Computed maximum instantaneous d-shell moment and maximum lasting d-shell moment of crystals that contain oxygen

Using w2dynamics 1.1.5 on the bands of Quantum ESPRESSO 7.5 and PBEsol+DMFT, we determined the maximum instantaneous d-shell moment and maximum lasting d-shell moment of 10 crystals that contain oxygen. The table summarizes these results. Prior to these calculations, the structures were relaxed with PBEsol. The calculations assume a paramagnet at 600 K. Values of the mean atomic mass were taken from the formula of each crystal rather than from the calculations.

```json
[
  {"crystal": "ZnMoO3", "structure": "R-3", "max. instantaneous moment of a d shell (μB)": 1.7, "max. lasting moment of a d shell (μB)": 0.48, "mean atomic mass (u)": 42},
  {"crystal": "Ba2SrRuO6", "structure": "R-3", "max. instantaneous moment of a d shell (μB)": 2.1, "max. lasting moment of a d shell (μB)": 1.45, "mean atomic mass (u)": 56},
  {"crystal": "CuO", "structure": "rock salt", "max. instantaneous moment of a d shell (μB)": 1.0, "max. lasting moment of a d shell (μB)": 0.92, "mean atomic mass (u)": 40},
  {"crystal": "FeO", "structure": "I4/mmm", "max. instantaneous moment of a d shell (μB)": 3.9, "max. lasting moment of a d shell (μB)": 3.84, "mean atomic mass (u)": 36},
  {"crystal": "AlFeO3", "structure": "R3c", "max. instantaneous moment of a d shell (μB)": 4.7, "max. lasting moment of a d shell (μB)": 4.72, "mean atomic mass (u)": 26},
  {"crystal": "FeSbO3", "structure": "R3c", "max. instantaneous moment of a d shell (μB)": 4.7, "max. lasting moment of a d shell (μB)": 4.71, "mean atomic mass (u)": 45},
  {"crystal": "TiZnO3", "structure": "R-3", "max. instantaneous moment of a d shell (μB)": 1.2, "max. lasting moment of a d shell (μB)": 0.00, "mean atomic mass (u)": 32},
  {"crystal": "NdCuO3", "structure": "cubic perovskite", "max. instantaneous moment of a d shell (μB)": 0.9, "max. lasting moment of a d shell (μB)": 0.10, "mean atomic mass (u)": 51},
  {"crystal": "CdCo3O4", "structure": "Pm-3m", "max. instantaneous moment of a d shell (μB)": 2.9, "max. lasting moment of a d shell (μB)": 2.89, "mean atomic mass (u)": 44},
  {"crystal": "ScCrO3", "structure": "R3c", "max. instantaneous moment of a d shell (μB)": 3.0, "max. lasting moment of a d shell (μB)": 2.88, "mean atomic mass (u)": 29}
]
```

The mean maximum instantaneous d-shell moment was 4.4 μB among the 3 crystals that contain iron and 1.8 μB among the others. Crystals with a larger maximum instantaneous d-shell moment mostly showed a larger maximum lasting d-shell moment as well. The tendency did not hold for ZnMoO3 compared with CuO: with a larger maximum instantaneous d-shell moment (1.7 μB against 1.0 μB), ZnMoO3 had a smaller maximum lasting d-shell moment, 0.48 μB against 0.92 μB.